Results for crystals that contain zinc: band gap, density and Fermi velocity

We calculated band gap, density and Fermi velocity for 8 crystals that contain zinc with PBEsol. VASP was used for all runs. The results are listed below.

```
crystal   structure  band gap (eV)  density (g/cm³)  mean Fermi velocity (×10⁵ m/s)
TiZnPd2     Heusler           0.00            9.370                             3.6
TiZnPd2      P4/mmm           0.00            9.287                             2.8
ZnCo2Ni      P4/mmm           0.00            9.149                             2.4
PrScZnAg       P4mm           0.00            7.177                             1.0
Sc2ZnGa     Heusler           0.00            5.190                             3.0
Zn2NF           R3m           0.00            5.119                             2.6
LiZn           R-3m           0.00            4.194                             9.7
Sc2ZnAl      P4/mmm           0.00            4.107                             3.2
```

Of all crystals listed, TiZnPd2 (Heusler) has the highest density (9.370 g/cm³) and Sc2ZnAl the lowest (4.107 g/cm³). We find no clear trend of the Fermi velocity with the density in this set.